**Computed minimum direct gaps for crystals of space group P-3m1**

For 12 crystals of space group P-3m1, we calculated the minimum direct gaps with HSE06, using VASP 6.6.1. The results are collected in the table below. We used structures that had previously been relaxed with r2SCAN. The mean atomic mass is not produced by the calculations but is fixed by the formula.

```
crystal   minimum direct gap (eV)  mean atomic mass (u)
Mg2ZnO3                       5.1                 27.00
SrCa2N2                       2.9                 39.16
Si2Ge                         1.8                 42.93
SrCa2P2                       2.8                 45.94
Ca2MgSe3                      3.7                 56.90
Mg2PbS3                       2.6                 58.66
SrCa2As2                      2.4                 63.52
La2S3                         3.2                 74.80
SrCd2P2                       1.5                 74.88
SrCa2Sb2                      2.4                 82.26
Hf2SeN2                       2.8                 92.79
Sr2CaTe3                      3.3                 99.69
```

The minimum direct gap ranges from 1.5 eV for SrCd2P2 to 5.1 eV for Mg2ZnO3. In this table, the minimum direct gap shows no clear dependence on the mean atomic mass. The 3 crystals that contain magnesium have a mean minimum direct gap of 3.8 eV, compared with 2.6 eV for the rest. With a nearly equal mean atomic mass (74.80 u versus 74.88 u), La2S3 and SrCd2P2 still have a markedly different minimum direct gap, 3.2 eV versus 1.5 eV.